Using ABINIT 10.8.3 and revPBE, we obtained the minimum direct gaps of 6 crystals of four elements, listed in the table that follows. Before the calculations reported here, each structure was relaxed with LDA. We include the mean atomic mass for reference. It is obtained from the formula, not computed.

| crystal | structure | minimum direct gap (eV) | mean atomic mass (u) |
|---|---|---|---|
| SrCaSn2O6 | Imm2 | 2.53 | 46 |
| Ba2ZrTiO6 | Fm-3m | 2.50 | 51 |
| Ba2ZrSnO6 | Fm-3m | 4.47 | 58 |
| SrCaHf2O6 | Imm2 | 4.36 | 58 |
| Ba2ZrHfO6 | Fm-3m | 3.53 | 64 |
| NaYAsBr | R3m | 2.18 | 67 |

At the top end of the minimum direct gap values sits Ba2ZrSnO6 with 4.47 eV. At the bottom end is NaYAsBr with 2.18 eV. We find no clear relation between the minimum direct gap and the mean atomic mass in this table.